### Computed densities for crystals that contain selenium

For 8 crystals that contain selenium, we calculated the densities. The calculations used PBE and were carried out in VASP 6.6.1. No calculation was needed for the mean atomic mass. The chemical formula fixes it.

| crystal | structure | mean atomic mass (u) | density (g/cm³) |
|---|---|---|---|
| GdSeO | P4/nmm | 84.07 | 7.076 |
| HfNbSe4 | P-6m2 | 97.88 | 7.685 |
| Si2Sb5Se | I-4m2 | 92.99 | 4.358 |
| Mg2SeS4 | R-3m | 36.55 | 2.466 |
| TiPdSe2 | P3m1 | 78.06 | 6.245 |
| Ga2SnSe | P6/mmm | 84.28 | 6.111 |
| PdPtSe2 | P-6m2 | 114.86 | 8.810 |
| SiSe2 | fluorite | 62.01 | 4.782 |

As a rule, the density is higher where the mean atomic mass is higher. Compare Si2Sb5Se with TiPdSe2. The mean atomic mass is 92.99 u for Si2Sb5Se and 78.06 u for TiPdSe2. The density is 4.358 g/cm³ for Si2Sb5Se and 6.245 g/cm³ for TiPdSe2. So Si2Sb5Se has the higher mean atomic mass but the lower density. Why is Si2Sb5Se less dense than TiPdSe2 despite its heavier atoms? The answer lies in volume. An atom of Si2Sb5Se takes up 35.4 Å³ on average. An atom of TiPdSe2 takes up 20.8 Å³, and that difference outweighs the mass.